# The density of states near the Fermi level and work function of films that contain silicon

For 10 films that contain silicon, the table gives the density of states near the Fermi level and work function. These are calculated values, obtained with revPBE in GPAW 26.7.0. The crystal structures were relaxed beforehand with PBEsol.

```
crystal           crystal structure                    film  DOS within 0.2 eV of the Fermi level (states/eV per atom)  work function (eV)
ZrNiSi2(100)                 Pmn2_1                   7.7 Å                                                      0.339                3.91
VWSi4(0001)                       –   8 Å, W at the surface                                                      0.545                4.26
ZrTiSi4(010)                   Amm2                   5.4 Å                                                      0.785                4.25
RuSi(110)                 CsCl type                  10.3 Å                                                      0.349                4.81
WSi2(001)                    I4/mmm                   7.8 Å                                                      0.586                4.37
Si13Ge2C5(11-20)                  –  8 Å, Ge at the surface                                                      0.260                4.27
NiSi2(0001)               CdI2 type                  10.6 Å                                                      0.469                5.29
TaPtSi2(100)                 Pmn2_1                   5.2 Å                                                      0.518                4.62
PtSi(100)                      Pnma                  13.9 Å                                                      0.298                4.89
CoSi2(110)                 fluorite                   9.4 Å                                                      0.563                4.80
```

The work function and the density of states near the Fermi level do not show any clear connection across these crystals.